## Crystals that contain selenium: minimum direct gaps

This log entry collects the minimum direct gaps of 14 crystals that contain selenium, calculated at the PBEsol0 level in PySCF 2.15.1. The geometries used here come from an earlier relaxation with PBEsol. Unlike the other columns, the mean atomic mass was not obtained from the calculations. It follows from the formula.

| crystal | mean atomic mass (u) | minimum direct gap (eV) |
|---|---|---|
| CdSe (wurtzite) | 96 | 1.926 |
| Zn2SeS (P3m1) | 60 | 3.047 |
| Cd2SeS (P6_3mc) | 84 | 2.048 |
| Zn2SeS (P6_3mc) | 60 | 3.015 |
| Pb4TeSe3 (C2/m) | 149 | 1.299 |
| TaCu3Se4 (P-43m) | 86 | 3.519 |
| HgCdSe2 (P-4m2) | 118 | 0.900 |
| Sn2PbTe2Se (P3m1) | 130 | 0.779 |
| Ge2TeSe (R-3m) | 88 | 0.883 |
| Zn4Te3Se (P-4m2) | 90 | 2.508 |
| SrSe (rock salt) | 83 | 4.459 |
| GaInSe2 (Pmn2_1) | 86 | 2.361 |
| PbSe (rock salt) | 143 | 1.048 |
| Cd4Te3Se (P-4m2) | 114 | 1.889 |

Sorting by minimum direct gap roughly reverses the order by mean atomic mass, with a larger minimum direct gap usually meaning a lower mean atomic mass. An exception is Pb4TeSe3 against Ge2TeSe. Its minimum direct gap is larger (1.299 eV against 0.883 eV), yet its mean atomic mass is higher (149 u against 88 u). Also off the trend are TaCu3Se4 and Zn2SeS (P6_3mc). The minimum direct gap of TaCu3Se4 is larger (3.519 eV against 3.015 eV), while its mean atomic mass is higher than that of Zn2SeS (P6_3mc) (86 u against 60 u). Range of minimum direct gap: from 0.779 eV for Sn2PbTe2Se up to 4.459 eV for SrSe.